## Calculated band gap, volume per atom and formation energy for crystals that contain scandium

For 6 crystals that contain scandium, the band gap, volume per atom and formation energy were calculated with PBEsol in VASP 6.6.1. The results are listed in the table below.

\begin{tabular}{lrrrr}
\hline
crystal & structure & band gap (eV) & volume per atom (Å³) & formation energy (eV/atom) \\
\hline
ScTaO4 & I4\_1md & 3.2 & 11.8 & -3.2609 \\
ScInO3 & I4/mcm & 1.4 & 12.6 & -2.0446 \\
CaScTlN2 & R3m & 1.8 & 15.6 & -0.9153 \\
Sc2O3 & Fdd2 & 2.6 & 11.0 & -3.5226 \\
ScAlGa2N4 & P3m1 & 2.6 & 11.8 & -1.0699 \\
Mg2Sc2GaInC4 & I-42m & 0.4 & 15.1 & 0.5116 \\
\hline
\end{tabular}

The formation energy is highest for Mg2Sc2GaInC4 (0.5116 eV/atom) and lowest for Sc2O3 (-3.5226 eV/atom). As a rule, a higher formation energy goes with a larger volume per atom, though not in every case. ScAlGa2N4 and ScInO3 run against this tendency. Although the formation energy of ScAlGa2N4 is higher, -1.0699 eV/atom as against -2.0446 eV/atom, its volume per atom (11.8 Å³) is smaller than that of ScInO3 (12.6 Å³). Of the crystals in the table, 3 contain oxygen. Their mean formation energy is -2.9427 eV/atom, against -0.4912 eV/atom for the remaining crystals.